**Overview of work function and density of states near the Fermi level in films with (100) faces**

Below are the work function and density of states near the Fermi level of 8 films with (100) faces. Every value was computed with PBE using CP2K 2026.2. The geometries used here come from an earlier relaxation with PBEsol.

| crystal | crystal structure | film | work function (eV) | DOS within 0.2 eV of the Fermi level (states/eV per atom) |
|---|---|---|---|---|
| CoAgSn2(100) | Pmn2_1 | 5.8 Å | 4.13 | 0.831 |
| PtSnTe4(100) | C2/m | 10.9 Å | 4.41 | 0.322 |
| Al2NiPt(100) | P2_1 | 14.2 Å | 4.58 | 0.289 |
| CoMoGe2(100) | P2_1 | 14.5 Å | 4.65 | 0.524 |
| Pt2SiGe(100) | Pmn2_1 | 7.2 Å | 4.77 | 0.407 |
| TiNiSi2(100) | Pmmn | 3.8 Å | 4.78 | 0.748 |
| CoNiCuRu(100) | I-4m2 | 7.1 Å | 5.00 | 1.599 |
| NiSi(100) | Pmmn | 5.9 Å | 5.01 | 0.365 |

There is no clear trend linking the work function to the density of states near the Fermi level in this set. The density of states near the Fermi level is highest for CoNiCuRu(100) and lowest for Al2NiPt(100), at 1.599 states/eV per atom and 0.289 states/eV per atom respectively.